The minimum optical phonon frequency and shear modulus in this table come from MACE-MPA-0 calculations in MACE and cover 13 crystals that contain zinc.

```
crystal	structure	min. optical phonon at Γ (cm⁻¹)	shear modulus (GPa)
Li2ZnGeO4	C2/m	136.50	46
ZnSiO3	R-3c	128.74	37
ZrHfZn	I4mm	118.33	41
Zn2AlNi3	P4/mmm	114.43	41
LiZnFe2As2	P4mm	100.56	36
Mn3Zn2Au	Cmmm	87.81	49
HfTa2ZnO8	P2	86.35	62
MgZn3Se4	Pmm2	54.25	23
SrZn2SbAs	P3m1	52.93	18
ZnAg2SiSe2S2	C2	43.02	16
MgZnSn2Sb4	I-4	39.55	12
KZn4SbO3	P-6m2	39.00	25
MgZn2HgS4	P3m1	30.70	21
```

Sorting by shear modulus puts the crystals roughly, but not exactly, in order of rising minimum optical phonon frequency. One case against the trend: for HfTa2ZnO8 the shear modulus is 62 GPa and the minimum optical phonon frequency is 86.35 cm⁻¹, for ZnSiO3 the shear modulus is 37 GPa and the minimum optical phonon frequency is 128.74 cm⁻¹. The higher shear modulus here comes with the lower minimum optical phonon frequency.